For 11 crystals of space group P4/mmm, the volume per atom and density were computed with PBEsol in Quantum ESPRESSO. The table shows them. The mean atomic mass is not an output of the calculations but is fixed by the formula.

```
crystal	volume per atom (Å³)	mean atomic mass (u)	density (g/cm³)
BaSiB12	10.4	21.08	3.4
K2PdCl4	28.3	46.63	2.7
La2ScFeO6	12.0	47.46	6.6
Na2IF	25.4	47.97	3.1
VCo3N	10.1	48.35	7.9
CaYAsS	23.1	58.99	4.2
TiAlRu2	13.7	69.25	8.4
VWSi2Ge2	13.7	72.70	8.8
Fe2Ni2Pd5Si	13.1	78.93	10.0
Al3RhIr2	13.3	94.72	11.8
Tl4NiPtH4	15.7	107.53	11.4
```

The density ranges from 2.7 g/cm³ for K2PdCl4 to 11.8 g/cm³ for Al3RhIr2. As a tendency, a higher density goes with a higher mean atomic mass. BaSiB12 and K2PdCl4 go against this. The density of BaSiB12 is higher (3.4 g/cm³ against 2.7 g/cm³), but its mean atomic mass is lower (21.08 u against 46.63 u). Although its atoms are heavier, K2PdCl4 is less dense than BaSiB12, because its volume per atom is larger: 28.3 Å³ against 10.4 Å³. Density is mean atomic mass over volume per atom, so the extra room outweighs the extra mass. These results say nothing about whether every crystal here can be made, and some exist only on paper.